Computed work function, mean nearest-neighbour distance and surface energy for films with (010) faces

What follows are the calculated work function, mean nearest-neighbour distance and surface energy of 15 films with (010) faces. The method was PBEsol, and the program was GPAW 26.7.0.

```
crystal          crystal structure    film  work function (eV)  mean nearest-neighbour distance (Å)  surface energy (J/m²)
PdSeS(010)              P2_12_12_1  11.5 Å                4.64                                 2.27                   0.65
CuAuSn2(010)                  Pnnm   7.3 Å                4.27                                 2.64                   0.80
AlGa(010)                       Cm   7.4 Å                4.18                                 2.78                   0.86
PdGe(010)                     Pnma   3.6 Å                4.81                                 2.50                   1.16
Si3GeSnC3(010)                  Cm   3.4 Å                4.83                                 1.90                   1.46
Si3GeC2(010)                    Cc  10.1 Å                4.83                                 1.95                   1.50
HfTiGe2(010)                  Amm2   3.8 Å                4.13                                 2.66                   1.88
CoPtSiGe(010)               Pmc2_1  12.1 Å                4.71                                 2.31                   2.01
Nb2GeS(010)                   Imm2   6.9 Å                4.51                                 2.51                   2.43
TiPtSi(010)                   Pnma   7.6 Å                4.72                                 2.45                   2.54
VWSi4(010)                    Cmmm  15.6 Å                4.36                                 2.53                   2.59
NiIrSiGe(010)               Pmc2_1  17.8 Å                4.87                                 2.34                   2.73
Zr3Ru2WSi3(010)               Amm2  17.7 Å                4.02                                 2.56                   2.74
Ta3As2P(010)                  Imm2  10.2 Å                4.76                                 2.52                   2.84
TaNbC2(010)                   C2/m   6.3 Å                4.18                                 2.12                   3.54
```

For this set of crystals, the surface energy does not track the work function. Of all the crystals here, TaNbC2(010) has the highest surface energy, at 3.54 J/m². PdSeS(010) has the lowest, at 0.65 J/m².